The table below lists the maximum atomic spin moment and work function of 8 films with (110) faces, calculated with PBEsol in SIESTA 5.4.2.

```
crystal        crystal structure                    film  max. spin moment of an atom (μB)  work function (eV)
La2Co3(110)                 Cmce                   4.3 Å                             1.532                1.32
HfTiCrN3(110)               I4mm                   4.3 Å                             1.813                2.52
TiCo2Sn(110)             Heusler                   8.5 Å                             0.648                4.07
FeCo(110)              CsCl type                   9.9 Å                             2.857                4.71
Co5Ni2(110)                    –  9 Å, Ni at the surface                             1.650                4.21
FePt(110)                 P4/mmm                  11.4 Å                             3.148                4.74
FeNi2Pt(110)                Pmmm                   8.4 Å                             3.088                5.01
Ni(110)                      fcc                   4.9 Å                             0.742                4.31
```

On the whole, a larger work function is accompanied by a larger maximum atomic spin moment. One departure from the trend concerns Ni(110) and HfTiCrN3(110). With 4.31 eV against 2.52 eV, Ni(110) has the larger work function, but its maximum atomic spin moment (0.742 μB) is smaller than that of HfTiCrN3(110) (1.813 μB). The tendency is also not borne out by TiCo2Sn(110) and La2Co3(110). In this case the crystal with the larger work function, TiCo2Sn(110) at 4.07 eV versus 1.32 eV, has the smaller maximum atomic spin moment, 0.648 μB against 1.532 μB. With a work function of 5.01 eV, FeNi2Pt(110) stands at the top of the set. La2Co3(110) stands at the bottom, with 1.32 eV. Crystals that contain iron, 3 in number, show a mean work function of 4.82 eV, while the others show 3.29 eV.